**Results for crystals of space group P-6m2: density, formation energy and mean nearest-neighbour distance**

We calculated the density, formation energy and mean nearest-neighbour distance of 8 crystals of space group P-6m2 with PBE, running VASP, and the values are set out in the table below. The mean atomic mass listed in the table followed from the formula alone, not from the calculations.

| crystal | density (g/cm³) | formation energy (eV/atom) | mean nearest-neighbour distance (Å) | mean atomic mass (u) |
|---|---|---|---|---|
| TiV2CN2 | 5.7 | -0.9005 | 2.1042 | 32 |
| Hf6AlSiC4 | 10.8 | -0.8821 | 2.3726 | 98 |
| Ti2BrN | 5.7 | -0.8067 | 2.3268 | 47 |
| WMoB4 | 9.7 | -0.3876 | 1.9412 | 54 |
| Pt8SiGe3 | 15.7 | -0.2834 | 2.5468 | 151 |
| Hf6GaSn | 12.4 | -0.2200 | 3.0796 | 157 |
| Na6CS | 1.7 | 0.1292 | 2.6703 | 23 |
| InCo4Bi | 10.5 | 0.4087 | 2.5001 | 93 |

Crystals with a larger mean nearest-neighbour distance tended to have a higher formation energy as well. This did not hold for Hf6AlSiC4 and WMoB4. The mean nearest-neighbour distance of Hf6AlSiC4 was larger (2.3726 Å against 1.9412 Å), while its formation energy was lower (-0.8821 eV/atom against -0.3876 eV/atom). The highest formation energy in the table was that of InCo4Bi, 0.4087 eV/atom, and the lowest was that of TiV2CN2, -0.9005 eV/atom.